# Table: maximum shift of a host atom and maximum gap near the Fermi level of point defects in crystals that contain calcium

Below are the maximum shift of a host atom and maximum gap near the Fermi level of 13 point defects in crystals that contain calcium. All values come from r2SCAN calculations run in VASP.

```
crystal    crystal structure                               defect  max. shift of a host atom (Å)  max. gap near the Fermi level (eV)
CaH2CClO3               C2/m         Ca vacancy, cell of 31 atoms                          0.911                               4.073
CaCrF4                I4/mcm          F vacancy, cell of 23 atoms                          0.130                               1.319
CaH2                    Pnma     H interstitial, cell of 25 atoms                          0.125                               1.937
Ca4Sb2O               I4/mmm          O vacancy, cell of 34 atoms                          0.133                               0.725
CaMg2As2               P-3m1  Ca-on-Mg antisite, cell of 30 atoms                          0.134                               1.696
CaZn2P2                P-3m1         Zn vacancy, cell of 29 atoms                          0.136                               1.128
SrCaSi                  Pnma         Sr vacancy, cell of 23 atoms                          0.326                               0.686
CaBr2                      –  Br vacancy, sheet, cell of 35 atoms                          0.109                               3.691
CaWO4                 I4_1/a     W interstitial, cell of 25 atoms                          0.390                               1.681
CaGaGeH                 P3m1     H interstitial, cell of 37 atoms                          0.138                               0.510
CaBe2As2               P-3m1    Ca interstitial, cell of 46 atoms                          0.247                               0.795
CaZnF4                I4_1/a    Cu interstitial, cell of 25 atoms                          0.859                               1.413
CaCl2                   Pnnm         Ca vacancy, cell of 23 atoms                          0.793                               4.546
```

The largest and smallest values of maximum gap near the Fermi level are found for the Ca vacancy in CaCl2 (4.546 eV) and the H interstitial in CaGaGeH (0.510 eV) respectively. Knowing the maximum gap near the Fermi level of a crystal here says little about its maximum shift of a host atom.